**A computational survey of elastic constant C33 and linear thermal expansion coefficient at 300 K in crystals that contain tungsten**

The following table summarizes calculated elastic constant C33 and linear thermal expansion coefficient at 300 K for 12 crystals that contain tungsten. The calculations employed PET-OMAD-S as implemented in UPET 0.3.1.

```
crystal   structure  C33 (GPa)  linear thermal expansion at 300 K (×10⁻⁶/K)
WC          WC type     844.91                                            4
WMoC2         P-3m1     803.06                                            5
WN          WC type     573.33                                            6
WSi3C4         P3m1     478.64                                            3
W2Mo         I4/mmm     441.18                                            5
WMo2         I4/mmm     436.52                                            5
NbWSi4       P4/mmm     401.04                                            8
TaW2Mo       P4/mmm     395.98                                            5
Ni4W           I4/m     322.81                                            9
Ti2PtW       P4/mmm     247.70                                            9
CaWO4      I4_1/amd     144.48                                            9
Ba2WMoO8        I-4      80.70                                           14
```

Among the crystals considered, WC has the highest elastic constant C33 (844.91 GPa), while Ba2WMoO8 has the lowest (80.70 GPa). With some exceptions, the crystals with a larger linear thermal expansion coefficient at 300 K show a lower elastic constant C33. One departure from the trend concerns WN and WMo2: the linear thermal expansion coefficient at 300 K of WN is larger (6 ×10⁻⁶/K versus 5 ×10⁻⁶/K), yet its elastic constant C33 (573.33 GPa) is higher than that of WMo2 (436.52 GPa). Averaged over the 3 crystals that contain carbon, the elastic constant C33 is 708.87 GPa. The other crystals average 338.19 GPa.